## Computed gap between filled and empty levels, change in volume per atom and distance to the site's neighbours for a set of silver-doped crystals that contain oxygen

Using the unnamed code at the r2SCAN+D3(BJ)-ATM level, we have calculated the gap between filled and empty levels, change in volume per atom and distance to the site's neighbours of 10 silver-doped crystals that contain oxygen. The results are collected in the table below.

```json
[
  {"crystal": "ZnMoO4", "crystal structure": "P2/c", "defect": "Ag-doped, cell of 24 atoms", "gap between filled and empty levels (eV)": 0.06, "change in volume (%)": 3.597, "mean distance to neighbours (Å)": 2.210},
  {"crystal": "TiZnO3", "crystal structure": "R-3", "defect": "Ag-doped, cell of 40 atoms", "gap between filled and empty levels (eV)": 0.00, "change in volume (%)": 1.696, "mean distance to neighbours (Å)": 2.229},
  {"crystal": "Ta2O5", "crystal structure": "C2/c", "defect": "Ag-doped, cell of 28 atoms", "gap between filled and empty levels (eV)": 0.70, "change in volume (%)": -0.862, "mean distance to neighbours (Å)": 2.006},
  {"crystal": "MgWO4", "crystal structure": "P2/c", "defect": "Ag-doped, cell of 24 atoms", "gap between filled and empty levels (eV)": 0.00, "change in volume (%)": 3.485, "mean distance to neighbours (Å)": 2.212},
  {"crystal": "ZnAl2O4", "crystal structure": "spinel", "defect": "Ag-doped, cell of 56 atoms", "gap between filled and empty levels (eV)": 0.00, "change in volume (%)": 1.427, "mean distance to neighbours (Å)": 2.088},
  {"crystal": "LaAlO3", "crystal structure": "R-3c", "defect": "Ag-doped, cell of 40 atoms", "gap between filled and empty levels (eV)": 1.08, "change in volume (%)": 3.592, "mean distance to neighbours (Å)": 2.085},
  {"crystal": "MgZnO2", "crystal structure": "Pmc2_1", "defect": "Ag-doped, cell of 32 atoms", "gap between filled and empty levels (eV)": 0.26, "change in volume (%)": 1.798, "mean distance to neighbours (Å)": 2.202},
  {"crystal": "ScVO4", "crystal structure": "I4_1/a", "defect": "Ag-doped, cell of 24 atoms", "gap between filled and empty levels (eV)": 1.09, "change in volume (%)": 0.466, "mean distance to neighbours (Å)": 1.963},
  {"crystal": "Ge2SnO6", "crystal structure": "C2", "defect": "Ag-doped, cell of 36 atoms", "gap between filled and empty levels (eV)": 0.89, "change in volume (%)": -1.348, "mean distance to neighbours (Å)": 2.011},
  {"crystal": "SrSiO3", "crystal structure": "cubic perovskite", "defect": "Ag-doped, cell of 40 atoms", "gap between filled and empty levels (eV)": 0.00, "change in volume (%)": -0.546, "mean distance to neighbours (Å)": 2.588}
]
```

A larger gap between filled and empty levels is, for the most part, accompanied by a smaller distance to the site's neighbours. One exception is Ag-doped ZnMoO4 relative to Ag-doped ZnAl2O4. The gap between filled and empty levels is 0.06 eV for Ag-doped ZnMoO4 and 0.00 eV for Ag-doped ZnAl2O4, but the distance to the site's neighbours of Ag-doped ZnMoO4, 2.210 Å, is larger than the 2.088 Å of Ag-doped ZnAl2O4. Values of the distance to the site's neighbours range from 1.963 Å for Ag-doped ScVO4 to 2.588 Å for Ag-doped SrSiO3.